## Results for crystals of the CsCl type: Fermi velocity, lattice parameter a and density of states near the Fermi level

We calculated the Fermi velocity, lattice parameter a and density of states near the Fermi level of 12 crystals of the CsCl type with MS2, using GPAW, and the results are given below.

```
crystal  mean Fermi velocity (×10⁵ m/s)   a (Å)  DOS within 0.2 eV of the Fermi level (states/eV per atom)
AgRu                               3.77  3.1059                                                        1.4
PtRu                               4.26  3.0710                                                        1.3
LaMg                               3.66  3.9401                                                        1.0
TiAu                               3.57  3.2437                                                        0.7
BaHg                               6.54  4.1501                                                        0.7
SrHg                               6.53  3.9681                                                        0.6
CaHg                               8.46  3.7578                                                        0.5
InPd                              10.80  3.2462                                                        0.3
LiHg                              12.08  3.2660                                                        0.3
MgAg                              12.89  3.2929                                                        0.3
CdAg                              15.50  3.3088                                                        0.2
HfRu                               8.47  3.2136                                                        0.2
```

In the series CaHg 0.5 states/eV per atom, SrHg 0.6 states/eV per atom, BaHg 0.7 states/eV per atom, where one element moved down its group, the density of states near the Fermi level rose at each step. Where the Fermi velocity was higher, the density of states near the Fermi level was usually lower. A counterexample was PtRu compared with TiAu. Its Fermi velocity of 4.26 ×10⁵ m/s exceeded the 3.57 ×10⁵ m/s of TiAu, but its density of states near the Fermi level of 1.3 states/eV per atom was higher than the 0.7 states/eV per atom of TiAu. For the crystals that contain ruthenium, 3 in all, the mean density of states near the Fermi level came to 1.0 states/eV per atom. The others averaged 0.5 states/eV per atom.